The work function and density of states near the Fermi level below were calculated for 7 films that contain ruthenium with RPBE, using SIESTA. Structures come from an earlier relaxation with PBE.

```
crystal,crystal structure,film,work function (eV),DOS within 0.2 eV of the Fermi level (states/eV per atom)
FeCo5Ru(100),–,"8 Å, Ru at the surface",4.02,1.3
Ni2RuSi6(110),Immm,12.7 Å,4.80,0.3
ZrCrRu2(110),P4/mmm,8.9 Å,3.62,1.3
IrRu2(100),Immm,8.1 Å,3.91,1.4
Ru3Re(0001),P6_3/mmc,6.5 Å,4.50,0.8
V2CoRuSi2(100),Pmn2_1,3.7 Å,4.38,1.0
TaNb3Ru4(010),Cmmm,12.0 Å,3.82,0.9
```

- Where the work function is larger, the density of states near the Fermi level is usually lower.
- FeCo5Ru(100) and TaNb3Ru4(010) are an exception. With 4.02 eV against 3.82 eV, FeCo5Ru(100) has the larger work function, yet its density of states near the Fermi level of 1.3 states/eV per atom is higher than the 0.9 states/eV per atom of TaNb3Ru4(010).
- The work function ranges from 3.62 eV for ZrCrRu2(110) to 4.80 eV for Ni2RuSi6(110).